For 7 crystals that contain cobalt, we calculated the volume per atom, formation energy and density with PBEsol, using VASP 6.6.1. The results are collected in the following table. Keep in mind that the mean atomic mass comes from the chemical formula, not from the calculations.

| crystal | structure | volume per atom (Å³) | formation energy (eV/atom) | mean atomic mass (u) | density (g/cm³) |
|---|---|---|---|---|---|
| Fe2CoNiB2 | Cm | 8.59 | -0.3171 | 41.82 | 8.1 |
| CoCu | Pmm2 | 10.85 | 0.1479 | 61.24 | 9.4 |
| Mn2GaCo4Si | P4/mmm | 10.95 | -0.3837 | 55.43 | 8.4 |
| TiCo3Rh3Mo | P-4m2 | 12.47 | -0.2875 | 78.67 | 10.5 |
| Al2CoMo | P4/mmm | 13.09 | -0.3407 | 52.21 | 6.6 |
| CoWMo2 | C2/m | 14.29 | 0.1746 | 108.67 | 12.6 |
| CoAg3 | Cmmm | 15.32 | 0.3001 | 95.64 | 10.4 |

The volume per atom is largest for CoAg3 (15.32 Å³) and smallest for Fe2CoNiB2 (8.59 Å³). On the whole, a larger volume per atom tends to come with a higher mean atomic mass. This does not hold for Al2CoMo and CoCu. The volume per atom of Al2CoMo is larger (13.09 Å³ against 10.85 Å³), but its mean atomic mass of 52.21 u is lower than the 61.24 u of CoCu.